**Table of maximum atomic spin moments, crystals that contain molybdenum**

Calculated values (WC, FLEUR MaX-R8.1) of the maximum atomic spin moments are tabulated for 6 crystals that contain molybdenum. The crystal structures had been relaxed beforehand with PBE. Mean atomic masses are taken from the formulas, not from the calculations.

\begin{tabular}{lrrr}
\hline
crystal & structure & mean atomic mass (u) & max. spin moment of an atom (μB) \\
\hline
Ta4Co2WMo & P4/mmm & 140.18 & 1.07 \\
TaCo6Mo & P4/mmm & 78.81 & 0.00 \\
CoMo & R-3m & 77.44 & 0.90 \\
MnMoGe2 & P2\_1 & 74.04 & 2.51 \\
MnGa2Mo & P2\_1/m & 72.58 & 2.54 \\
VCo3NiMo & C2 & 63.73 & 0.74 \\
\hline
\end{tabular}

The maximum atomic spin moment ranges from 0.00 μB for TaCo6Mo to 2.54 μB for MnGa2Mo. In this set, the maximum atomic spin moment and the mean atomic mass appear unrelated.